All values of surface energy and mean nearest-neighbour distance in this table come from PET-MAD-S 1.6 calculations performed with UPET on 10 films that contain titanium.

| crystal | crystal structure | film | surface energy (J/m²) | mean nearest-neighbour distance (Å) |
|---|---|---|---|---|
| HfTiO4(001) | C2/m | 19.6 Å | 0.65 | 1.90 |
| Zr2Ti2NbN5(100) | C2/m | 4.5 Å | 2.64 | 2.01 |
| TiN(001) | rock salt | 17.0 Å | 1.31 | 2.08 |
| TiW2CN2(11-20) | P-6m2 | 7.2 Å | 3.37 | 2.09 |
| HfTiSiC(010) | Pmc2_1 | 14.4 Å | 2.11 | 2.24 |
| TiCu4S4(001) | I-42m | 10.7 Å | 0.30 | 2.29 |
| TiNbSi4(100) | Pmma | 3.6 Å | 1.74 | 2.45 |
| TiSi2(010) | Fddd | 12.3 Å | 2.02 | 2.50 |
| TiGa6W(010) | C2/m | 9.5 Å | 1.47 | 2.61 |
| TiW2(100) | Fmmm | 6.3 Å | 3.43 | 2.61 |

For TiN(001) and TiW2CN2(11-20), the mean nearest-neighbour distance is nearly identical (2.08 Å and 2.09 Å), whereas the surface energy differs markedly (1.31 J/m² and 3.37 J/m²). Here the mean nearest-neighbour distance and the surface energy appear to be largely unrelated.